**Table of minimum optical phonon frequency and longitudinal speed of sound for crystals of space group Fm-3m**

The following table contains calculated minimum optical phonon frequency and longitudinal speed of sound for 8 crystals of space group Fm-3m. The calculations were done with MACE-MPA-0 in MACE.

```
crystal     min. optical phonon at Γ (cm⁻¹)  longitudinal speed of sound (km/s)
Ba2ZrTiSe6                              -76                                3.97
Na2TaNbO6                              -117                                7.63
K2TaNbO6                               -138                                7.42
CaLaTi2O6                              -190                                7.97
Rb2TaNbO6                              -200                                6.97
SrCaZr2O6                              -210                                7.67
La2CrNiO6                              -218                                6.52
CsLiTa2O6                              -222                                6.61
```

- In this set, the longitudinal speed of sound is highest for CaLaTi2O6 and lowest for Ba2ZrTiSe6.
- For these crystals, knowing the minimum optical phonon frequency says little about the longitudinal speed of sound.
- The longitudinal speed of sound decreases monotonically along Na2TaNbO6 7.63 km/s, K2TaNbO6 7.42 km/s, Rb2TaNbO6 6.97 km/s, where only one element changes down a group.

A negative frequency in the table below marks an imaginary mode, which means the structure is unstable in the form considered here. I should add that these results say nothing about whether each crystal can actually be made. Some have not been made and exist only on paper.